Crystals of space group R-3: formation energy and band gap on the k-point mesh

I run PBE+U calculations in VASP for 9 crystals of space group R-3, and the table shows the resulting formation energy and band gap on the k-point mesh. A gap below 0.1 eV counts as zero. No calculation goes into the mean atomic mass. The formula fixes it.

| crystal | mean atomic mass (u) | formation energy (eV/atom) | gap on the k-point mesh (eV) |
|---|---|---|---|
| RbCrSbO4 | 46.2 | −1.98 | 0.71 |
| SrMn2Co2O8 | 34.1 | −1.71 | 1.49 |
| NaMn8O13 | 30.5 | −1.93 | 0.00 |
| KMn8O13 | 31.2 | −1.95 | 0.00 |
| SrV7O12 | 31.8 | −2.53 | 0.68 |
| RbV3O6F | 32.1 | −2.47 | 1.35 |
| LiMn8O13 | 29.7 | −1.91 | 0.00 |
| NaLuCo6O8 | 42.5 | −1.61 | 1.04 |
| MnZnO3 | 33.7 | −1.81 | 1.55 |

I see a tendency for the mean atomic mass to be higher in crystals whose band gap on the k-point mesh is larger. Against this tendency, MnZnO3 has a larger band gap on the k-point mesh than RbCrSbO4 (1.55 eV against 0.71 eV) and yet a lower mean atomic mass (33.7 u against 46.2 u).